## Crystals of three elements compared by formation energy and maximum atomic spin moment

This table summarises the formation energy and maximum atomic spin moment of 14 crystals of three elements. The values are not measured but were calculated with PBEsol in VASP 6.6.1. The mean atomic mass given in the table is not a result of the calculations but follows directly from the formula.

| crystal | formation energy (eV/atom) | mean atomic mass (u) | max. spin moment of an atom (μB) |
|---|---|---|---|
| MnFeCo2 (C2/m) | 0.09 | 57.2 | 2.4 |
| V2Zn5Al (C222) | 0.08 | 57.0 | 1.8 |
| LuVIn (Fmm2) | 0.01 | 113.6 | 2.1 |
| FeCo2Pd5 (Pm) | 0.01 | 88.2 | 3.0 |
| Co3SnC (Pm-3m) | -0.08 | 61.5 | 0.5 |
| FeCoSb4 (P2/m) | -0.17 | 100.3 | 0.6 |
| CoNiB (Aem2) | -0.31 | 42.8 | 0.6 |
| Mn2TlS2 (I4/mmm) | -0.47 | 75.7 | 0.7 |
| Al3Co2Rh (P4/mmm) | -0.77 | 50.3 | 0.0 |
| In2NiF4 (I4/mmm) | -1.58 | 52.0 | 1.7 |
| Sr3Rh2O7 (I4/mmm) | -1.92 | 48.4 | 0.6 |
| MnP2O6 (P-31m) | -2.00 | 23.7 | 4.5 |
| Ta2CuO6 (P-42_1m) | -2.35 | 57.9 | 0.6 |
| MnAl3O6 (R3) | -2.72 | 23.2 | 3.6 |

MnP2O6 stands at the upper end of the range, with a maximum atomic spin moment of 4.5 μB, and Al3Co2Rh at the lower end, with 0.0 μB. Comparing the maximum atomic spin moment with the mean atomic mass across the table reveals no consistent pattern. A mean maximum atomic spin moment of 2.8 μB is found for the 4 crystals that contain manganese, as against 1.1 μB for the rest of the table.